In this section we compare 17 crystals that contain nitrogen. With MACE-MPA-0 in MACE, we calculate their shear modulus, formation energy, mean nearest-neighbour distance and longitudinal speed of sound, which the table lists.

| crystal | shear modulus (GPa) | formation energy (eV/atom) | mean nearest-neighbour distance (Å) | longitudinal speed of sound (km/s) |
|---|---|---|---|---|
| Ta2MoN3 (R32) | 143.23 | −0.8438 | 2.2106 | 6.680 |
| YSc4InN6 (Pm) | 128.60 | −1.5256 | 2.2590 | 8.128 |
| Zr2Hf4NbN7 (C2/m) | 125.21 | −1.6994 | 2.2299 | 6.297 |
| TaV2N3 (Cm) | 115.36 | −0.9648 | 2.0552 | 6.870 |
| Zr2MoN3 (I4/mmm) | 101.62 | −1.2541 | 2.2252 | 7.303 |
| ZrTiVN3 (Imm2) | 95.76 | −1.4650 | 2.1190 | 7.627 |
| MnMoN (I-4m2) | 95.50 | −0.2755 | 2.0423 | 5.920 |
| Al3Ga3In2N8 (P-4) | 92.90 | −0.6898 | 1.9567 | 7.411 |
| Mo2N (P-31m) | 82.90 | −0.2928 | 2.1046 | 6.605 |
| ZnAlNO (Pca2_1) | 74.13 | −1.5610 | 1.8853 | 7.536 |
| TiTaWN3 (P-62m) | 72.99 | −0.8994 | 2.0467 | 5.611 |
| SiGeN2O (P2_1) | 69.01 | −1.1875 | 1.7061 | 7.113 |
| Cr4MoN5 (R-3m) | 50.71 | −0.3521 | 2.0695 | 5.819 |
| Y2GaInN4 (Pm) | 37.92 | −0.8235 | 2.1227 | 5.308 |
| CaCd2C3N6 (C2/m) | 23.86 | −0.3417 | 1.5343 | 5.471 |
| LaNO4 (I4_1/amd) | 21.12 | −1.5792 | 1.5682 | 4.987 |
| AlInSbN (R3m) | 20.34 | −0.0666 | 2.1702 | 4.131 |

Crystals with a higher longitudinal speed of sound tend to have a higher shear modulus as well. The trend breaks for ZnAlNO and Zr2Hf4NbN7. Although the longitudinal speed of sound of ZnAlNO is higher (7.536 km/s, compared with 6.297 km/s for Zr2Hf4NbN7), the shear modulus of ZnAlNO is lower (74.13 GPa, compared with 125.21 GPa). Likewise, ZrTiVN3 does not follow the tendency when we compare it with Ta2MoN3. Its longitudinal speed of sound is higher, 7.627 km/s against 6.680 km/s, but its shear modulus is lower, 95.76 GPa against 143.23 GPa. Ta2MoN3 and Mo2N have nearly the same longitudinal speed of sound (6.680 km/s and 6.605 km/s), but their shear moduli differ clearly (143.23 GPa and 82.90 GPa). The highest longitudinal speed of sound we find is that of YSc4InN6, 8.128 km/s, and the lowest longitudinal speed of sound is that of AlInSbN, 4.131 km/s.